The table below lists the mean nearest-neighbour distance and surface energy of 11 films with (11-20) faces, calculated with SevenNet-0 in SevenNet 0.13.0.

| crystal | crystal structure | film | mean nearest-neighbour distance (Å) | surface energy (J/m²) |
|---|---|---|---|---|
| Cs2TiPCl(11-20) | P-6m2 | 8.5 Å | 3.031 | -0.2 |
| ScInSe2(11-20) | R3m | 3.8 Å | 2.729 | 0.3 |
| YGa2(11-20) | P6/mmm | 10.6 Å | 2.696 | 1.1 |
| AlInSbAs(11-20) | R3m | 6.5 Å | 2.577 | 0.3 |
| GaInSbAs(11-20) | R3m | 4.4 Å | 2.550 | 0.3 |
| La2SO2(11-20) | P-3m1 | 10.2 Å | 2.454 | 0.8 |
| BaHfO2(11-20) | R3m | 5.5 Å | 2.129 | 0.0 |
| Al2PN(11-20) | R-3m | 4.7 Å | 2.109 | 0.9 |
| TiNb3CN3(11-20) | R3m | 7.7 Å | 2.079 | 1.8 |
| HfTiN2(11-20) | P-6m2 | 4.5 Å | 2.059 | 2.3 |
| AlBN2(11-20) | R3m | 7.1 Å | 1.593 | 1.1 |

In most cases, a higher surface energy is accompanied by a smaller mean nearest-neighbour distance. The tendency does not hold for YGa2(11-20) and BaHfO2(11-20). The surface energy is 1.1 J/m² for YGa2(11-20) and 0.0 J/m² for BaHfO2(11-20), but the mean nearest-neighbour distance of YGa2(11-20), 2.696 Å, is larger than the 2.129 Å of BaHfO2(11-20). The largest mean nearest-neighbour distance in the table belongs to Cs2TiPCl(11-20), at 3.031 Å, while the smallest is that of AlBN2(11-20), at 1.593 Å.